## Crystals that contain protactinium, with computed formation energy, bulk modulus and Debye temperature

Listed below are the formation energy, bulk modulus and Debye temperature of 8 crystals that contain protactinium. None of the values is taken from experiment: each was calculated with MACE-MPA-0, with MACE 0.3.16 used for the runs.

\begin{tabular}{lrrr}
\hline
crystal & formation energy (eV/atom) & bulk modulus (GPa) & elastic Debye temperature (K) \\
\hline
PaBa2YO6 (Fm-3m) & -3.487 & 118 & 385.9 \\
PaBa2SmO6 (Fm-3m) & -3.438 & 117 & 366.1 \\
PaBa2NdO6 (Fm-3m) & -3.401 & 114 & 340.7 \\
PaN (rock salt) & -1.716 & 216 & 335.0 \\
PaN (NiAs type) & -1.244 & 186 & 260.4 \\
PaPt3 (P6\_3/mmc) & -1.045 & 215 & 231.4 \\
PaSb2 (P4/nmm) & -0.534 & 81 & 220.7 \\
PaN (wurtzite) & -1.158 & 105 & 218.4 \\
\hline
\end{tabular}

A tendency can be seen in the table: where the Debye temperature is higher, the formation energy is usually lower. The trend does not hold for PaPt3 and PaN (wurtzite): although PaPt3 has the higher Debye temperature of the two (231.4 K against 218.4 K), its formation energy of -1.045 eV/atom is higher than the -1.158 eV/atom of PaN (wurtzite).